### Computed transverse speed of sound, shear modulus and Poisson's ratio of crystals of space group Pmc2_1

The table lists 15 crystals of space group Pmc2_1. For each one it gives the transverse speed of sound, shear modulus and Poisson's ratio. All values were calculated with PBEsol in the unnamed plane-wave code.

\begin{tabular}{lrrr}
\hline
crystal & transverse speed of sound (km/s) & shear modulus (GPa) & Poisson's ratio \\
\hline
Ti2SiC & 5.302 & 136.6 & 0.23 \\
VCo2WSi2 & 3.726 & 131.2 & 0.28 \\
SrTaNO2 & 3.429 & 94.0 & 0.27 \\
PdPtSi2 & 2.720 & 74.6 & 0.32 \\
NiPdSiGe & 3.039 & 73.9 & 0.30 \\
PdPtSiGe & 2.445 & 65.0 & 0.33 \\
AlCdNO & 3.066 & 52.0 & 0.34 \\
GaInAsN & 2.603 & 41.5 & 0.31 \\
Th2SiGe & 2.006 & 39.0 & 0.33 \\
ZnBeTe2 & 2.360 & 30.7 & 0.26 \\
ZrTiO4 & 2.721 & 22.6 & 0.27 \\
BaNa2CdSb2 & 1.679 & 13.8 & 0.30 \\
HfWO5 & 1.479 & 13.4 & 0.22 \\
HfMoO5 & 1.638 & 12.9 & 0.26 \\
MoSnO5 & 1.646 & 11.7 & 0.25 \\
\hline
\end{tabular}

At the top for shear modulus stands Ti2SiC, with 136.6 GPa. At the bottom stands MoSnO5, with 11.7 GPa. There is a clear trend. A higher shear modulus tends to come with a higher transverse speed of sound. A few crystals may break it.

PdPtSi2 and AlCdNO go against the trend. The shear modulus is 74.6 GPa for PdPtSi2 and 52.0 GPa for AlCdNO. But the transverse speed of sound is 2.720 km/s for PdPtSi2 and 3.066 km/s for AlCdNO, so it is lower for PdPtSi2. 6 crystals in the table contain silicon. Their mean shear modulus is 86.7 GPa. For the rest, it is 32.5 GPa. These are calculated results. They do not show whether all of the crystals can be made, and some of them exist only on paper.